Results for crystals that contain chlorine: density, band gap and volume per atom

Listed in the table are the density, band gap and volume per atom of 7 crystals that contain chlorine, computed with LDA using the SIESTA 5.4.2 code. Unlike the other columns, the mean atomic mass needs no calculation of this kind, since it is fixed by the formula.

| crystal | structure | density (g/cm³) | mean atomic mass (u) | band gap (eV) | volume per atom (Å³) |
|---|---|---|---|---|---|
| KCl | CsCl type | 2.5 | 37 | 5.162 | 24.30 |
| CaCl2 | fluorite | 2.7 | 37 | 4.730 | 22.98 |
| YBiCl6 | P4/mmm | 2.9 | 64 | 2.326 | 36.36 |
| Rb2TeCl6 | Fm-3m | 3.5 | 57 | 2.024 | 26.80 |
| CsRbInAuCl6 | F-43m | 4.6 | 74 | 0.000 | 26.58 |
| LiInNCl | R3m | 4.8 | 43 | 1.312 | 14.80 |
| Cr2Cu6BrClO8 | P4mm | 5.7 | 40 | 0.000 | 11.87 |

A higher density and a smaller band gap tend to go together in these crystals, even if not every crystal fits the pattern. LiInNCl and CsRbInAuCl6 are an example that does not fit. Although the density of LiInNCl is higher (4.8 g/cm³, versus 4.6 g/cm³ for CsRbInAuCl6), its band gap is larger (1.312 eV, versus 0.000 eV).